# Minimum optical phonon frequency and lattice parameter a across a set of crystals of the WC type

We have now calculated the minimum optical phonon frequency and lattice parameter a for 15 crystals of the WC type, using PBE in CP2K, and the results are collected in the table.

| crystal | min. optical phonon at Γ (cm⁻¹) | a (Å) |
|---|---|---|
| RuMo | 132.5 | 2.7764 |
| AlPt | 193.7 | 2.9819 |
| WP | 390.5 | 3.2403 |
| YSc | 111.6 | 3.5007 |
| WGe | 211.2 | 3.2182 |
| NbN | 502.3 | 2.9610 |
| TaC | 488.8 | 3.0450 |
| LiPt | 203.7 | 2.7605 |
| WSi | 325.8 | 3.1440 |
| MoN | 478.2 | 2.8790 |
| YTe | 156.1 | 4.1134 |
| AlNi | 214.4 | 2.7564 |
| AlRh | 218.9 | 2.9309 |
| MoP | 390.2 | 3.2425 |
| TaP | 329.2 | 3.3176 |

Put side by side, the minimum optical phonon frequency and lattice parameter a values show no clear pattern. At the top end of the minimum optical phonon frequency column is NbN (502.3 cm⁻¹), and at the bottom end is YSc (111.6 cm⁻¹).